# Calculated minimum direct gaps of crystals of three elements

Calculated values of minimum direct gaps for 6 crystals of three elements follow. Method: LDA+U. Program: SIESTA 5.4.2. Structures: relaxed with r2SCAN+D3(BJ) before these calculations. Unlike the other columns, the mean atomic mass follows directly from the formula.

| crystal | structure | mean atomic mass (u) | minimum direct gap (eV) |
|---|---|---|---|
| Cd2SO4 | P2/c | 46 | 2.596 |
| Mg2SO4 | P2/c | 21 | 1.459 |
| Hg2SO4 | P2/c | 71 | 2.754 |
| MgMn2O8 | P-3m1 | 24 | 1.790 |
| Zn2SO4 | P2/c | 32 | 3.368 |
| Cu2SO4 | P2/c | 32 | 1.516 |

Where the mean atomic mass is higher, the minimum direct gap is usually larger too. Cd2SO4 runs against this: its mean atomic mass is higher than that of Zn2SO4 (46 u against 32 u), yet its minimum direct gap is smaller (2.596 eV against 3.368 eV). Of all entries, Zn2SO4 shows the largest minimum direct gap (3.368 eV) and Mg2SO4 the smallest minimum direct gap (1.459 eV).